**Calculated band gap, electron affinity and ionisation energy for films with (010) faces that contain oxygen**

Below are 19 films with (010) faces that contain oxygen. For each, the table gives band gap, electron affinity and ionisation energy, calculated with LDA in CP2K 2026.2. Structure relaxation was done separately, with PBE.

```
crystal           crystal structure                     film  band gap (eV)  electron affinity (eV)  ionisation energy (eV)
SiO2(010)                    Pna2_1                    7.1 Å            4.2                    4.24                     8.4
TiSiO4(010)                    Cmmm                   12.7 Å            1.0                    7.16                     8.1
SnSiO4(010)                    Cmmm                   13.0 Å            1.2                    6.55                     7.8
Ag2O3(010)                     Fdd2                   13.0 Å            0.2                    6.91                     7.1
Ge2N2O(010)                  Cmc2_1                    8.8 Å            1.6                    5.21                     6.8
MgZnO2(010)                  Pmc2_1                    5.7 Å            2.2                    4.52                     6.8
LaBO3(010)                   P2_1/m                   10.3 Å            3.8                    2.79                     6.6
MgZn2O3(010)                      –  15 Å, Zn at the surface            1.4                    5.07                     6.5
MgCd3O4(010)                     Cm                    7.1 Å            1.0                    5.19                     6.2
La2MgTiO6(010)               P2_1/c                    8.5 Å            3.0                    3.11                     6.1
ScHO2(010)                     Pnma                    8.1 Å            3.8                    2.12                     6.0
Mg3Zn4Cd2O9(010)                  –  15 Å, Cd at the surface            0.8                    4.97                     5.8
TiSnPb2O6(010)                 Amm2                    8.0 Å            2.1                    3.62                     5.7
ZrTiPb2O6(010)                 Amm2                   12.0 Å            2.3                    3.34                     5.7
MgSn2O3(010)                 P2_1/m                    6.0 Å            1.4                    3.47                     4.9
AlIn2Cu3O6(010)                C2/m                    4.8 Å            0.2                    4.50                     4.7
LaYO3(010)                   P2_1/m                    7.6 Å            2.9                    1.66                     4.6
LaInCu2O4(010)                 C2/m                    9.1 Å            1.1                    3.26                     4.4
ZrO2(010)                    P2_1/c                   10.5 Å            2.2                    1.85                     4.0
```

Look at ionisation energy and electron affinity side by side. A higher ionisation energy usually comes with a larger electron affinity. Take LaBO3(010) and AlIn2Cu3O6(010). LaBO3(010) has the higher ionisation energy, 6.6 eV against 4.7 eV. But its electron affinity is smaller, 2.79 eV against 4.50 eV.